Calculated densities of states near the Fermi level for 10 crystals that contain titanium are tabulated here. Method: HISS+SOC, program: the unnamed code. Before these runs, all structures were relaxed using r2SCAN. Only the mean atomic mass is not computed here. It is derived from the formula.

\begin{tabular}{lrr}
\hline
crystal & DOS within 0.2 eV of the Fermi level (states/eV per atom) & mean atomic mass (u) \\
\hline
TiNbCu (P4/nmm) & 0.711 & 68.1 \\
Ti3VAl2N2 (P3m1) & 0.350 & 34.6 \\
TiTa2N3 (Amm2) & 0.315 & 75.3 \\
Ti3Al2RuN2 (P3m1) & 0.360 & 40.8 \\
TiNbAlW (P4mm) & 0.299 & 87.9 \\
TiAlWMo (P4mm) & 0.346 & 88.7 \\
Ti3TaAl2N2 (P3m1) & 0.297 & 50.8 \\
TiCuW (P4/nmm) & 0.378 & 98.4 \\
TiTaSi2C4 (P3m1) & 0.205 & 41.6 \\
TiCuMo (P4/nmm) & 0.363 & 69.1 \\
\hline
\end{tabular}

Of all entries, TiNbCu has the highest density of states near the Fermi level at 0.711 states/eV per atom, while TiTaSi2C4 has the lowest at 0.205 states/eV per atom. Across these entries the density of states near the Fermi level and the mean atomic mass vary without a clear pattern between them. For Ti3VAl2N2 and TiAlWMo the density of states near the Fermi level is close, 0.350 states/eV per atom against 0.346 states/eV per atom, while the mean atomic mass clearly differs, 34.6 u against 88.7 u. The 3 crystals that contain copper have a mean density of states near the Fermi level of 0.484 states/eV per atom. The others average 0.310 states/eV per atom. Caveat: the calculations say nothing on whether all these crystals can be made, and some are paper crystals only.